The table lists the maximum gap near the Fermi level and distance to the site's neighbours of 14 point defects in crystals that contain cadmium. All values were calculated with PBE in the unnamed plane-wave code.

| crystal | crystal structure | defect | max. gap near the Fermi level (eV) | mean distance to neighbours (Å) |
|---|---|---|---|---|
| ZrCdSeC | P3m1 | Ti-doped, cell of 36 atoms | 0.916 | 1.81 |
| MgZnCd4Te6 | Cm | In-doped, cell of 36 atoms | 0.633 | 2.96 |
| MgZn2CdO4 | Amm2 | 12.5% Ag | 0.391 | 2.24 |
| Mg2ZnCdO4 | Amm2 | Bi-doped, cell of 32 atoms | 1.724 | 2.25 |
| MgCd4Te4S | Cm | Bi-doped, cell of 50 atoms | 0.529 | 2.87 |
| Cd6Te2SeS3 | P31m | As-doped, cell of 36 atoms | 0.377 | 2.61 |
| CdSO4 | Pmn2_1 | Cu-doped, cell of 24 atoms | 2.040 | 2.28 |
| CdCu2SnS4 | I-42m | Se-doped, cell of 32 atoms | 0.588 | 2.54 |
| ZnCd2S3 | Imm2 | As-doped, cell of 30 atoms | 0.969 | 2.54 |
| Ca2CdHgS4 | P3m1 | Cl-doped, cell of 32 atoms | 0.611 | 2.91 |
| Zn2In2CdO6 | R3m | Al-doped, cell of 44 atoms | 0.474 | 1.83 |
| ZnCdTe2 | R3m | 25% Al | 0.598 | 2.73 |
| ZnCd3SeS3 | Pmm2 | N-doped, cell of 32 atoms | 0.892 | 2.14 |
| MgCd2SeS2 | P3m1 | 25% P | 0.509 | 2.59 |

The distance to the site's neighbours spans from 1.81 Å for Ti-doped ZrCdSeC to 2.96 Å for In-doped MgZnCd4Te6. Plotted against the maximum gap near the Fermi level, the distance to the site's neighbours shows no clear pattern. Mean distance to the site's neighbours: 2.79 Å for the 4 crystals that contain tellurium, 2.31 Å for the others.